Computed Fermi velocity, formation energy and density of states near the Fermi level across crystals of the CdI2 type

For 10 crystals of the CdI2 type, we calculated the Fermi velocity, formation energy and density of states near the Fermi level with PBEsol as implemented in Quantum ESPRESSO 7.5. The mean atomic mass follows from the formula alone and does not come from the calculations.

| crystal | mean atomic mass (u) | mean Fermi velocity (×10⁵ m/s) | formation energy (eV/atom) | DOS within 0.2 eV of the Fermi level (states/eV per atom) |
|---|---|---|---|---|
| Al2Tl | 86.1 | 12.090 | 0.23 | 0.422 |
| Co2Ru | 73.0 | 3.383 | 0.19 | 1.376 |
| Al2In | 56.3 | 13.033 | 0.14 | 0.418 |
| NbRe2 | 155.1 | 5.273 | 0.13 | 0.813 |
| Ga2Pb | 115.5 | 13.093 | 0.10 | 0.390 |
| Ni2Pd | 74.6 | 2.579 | 0.08 | 1.646 |
| CoIr2 | 147.8 | 4.629 | 0.04 | 1.059 |
| Al2Ga | 41.2 | 13.697 | 0.01 | 0.371 |
| Al2Re | 80.1 | 8.024 | -0.11 | 0.236 |
| Al2Mo | 50.0 | 4.276 | -0.14 | 0.567 |

There is a tendency for the density of states near the Fermi level to be lower where the Fermi velocity is higher. Al2In and Al2Re run against this tendency. Al2In has the higher Fermi velocity of the two (13.033 ×10⁵ m/s against 8.024 ×10⁵ m/s), yet its density of states near the Fermi level is higher (0.418 states/eV per atom against 0.236 states/eV per atom). The Fermi velocity decreases steadily along the series Al2Ga 13.697 ×10⁵ m/s, Al2In 13.033 ×10⁵ m/s, Al2Tl 12.090 ×10⁵ m/s, in which a single element moves down its group. Across the table, the Fermi velocity spans from 2.579 ×10⁵ m/s for Ni2Pd up to 13.697 ×10⁵ m/s for Al2Ga. Separating the 5 crystals that contain aluminium from the rest gives mean Fermi velocity values of 10.224 ×10⁵ m/s and 5.791 ×10⁵ m/s, respectively.